The values below are calculated, not measured. They give the mean nearest-neighbour distance and density of 12 crystals of space group Cmmm, from MACE-MPA-0 runs in MACE. The calculations do not give the mean atomic mass. We obtain it from the formula.

| crystal | mean atomic mass (u) | mean nearest-neighbour distance (Å) | density (g/cm³) |
|---|---|---|---|
| FeW | 119.84 | 2.58 | 14.699 |
| ZnPt3O6 | 74.66 | 2.04 | 10.678 |
| SrPt3O6 | 76.89 | 2.07 | 10.030 |
| ZrNb3 | 92.49 | 2.79 | 7.938 |
| MoSiGe | 65.55 | 2.64 | 7.479 |
| Sn | 118.71 | 3.08 | 6.750 |
| GdNbO4 | 52.36 | 2.06 | 6.180 |
| Ba4Zr5SnO15 | 54.57 | 2.29 | 5.929 |
| Ge3SnO4 | 50.07 | 2.40 | 5.719 |
| LiTa2AgS6 | 66.91 | 2.51 | 5.368 |
| Ti2AlCu | 46.57 | 2.75 | 5.054 |
| Sr3Zr2TiO9 | 42.48 | 2.15 | 5.040 |

- The density is highest for FeW (14.699 g/cm³) and lowest for Sr3Zr2TiO9 (5.040 g/cm³).
- Crystals with a higher density mostly have a higher mean atomic mass as well. There are exceptions.
- Sn and ZnPt3O6 are a counterexample. With 10.678 g/cm³ against 6.750 g/cm³, ZnPt3O6 has the higher density. But its mean atomic mass is lower: 74.66 u, against 118.71 u for Sn.
- The atoms of Sn are heavier, yet Sn is less dense than ZnPt3O6. The reason is that they take up more room. The volume per atom is 29.2 Å³ for Sn and 11.6 Å³ for ZnPt3O6. Density is mean atomic mass divided by volume per atom, so the larger volume outweighs the higher mass.
- Compare GdNbO4 with LiTa2AgS6 as well. Their densities are 6.180 g/cm³ and 5.368 g/cm³, so the density of GdNbO4 is higher. Their mean atomic masses are 52.36 u and 66.91 u. The mean atomic mass of GdNbO4 is thus lower, which again goes against the trend.
- In LiTa2AgS6 each atom takes up 20.7 Å³. In GdNbO4 it takes up 14.1 Å³. This difference explains why LiTa2AgS6 is the less dense crystal, even with its heavier atoms. Density is simply mean atomic mass divided by volume per atom.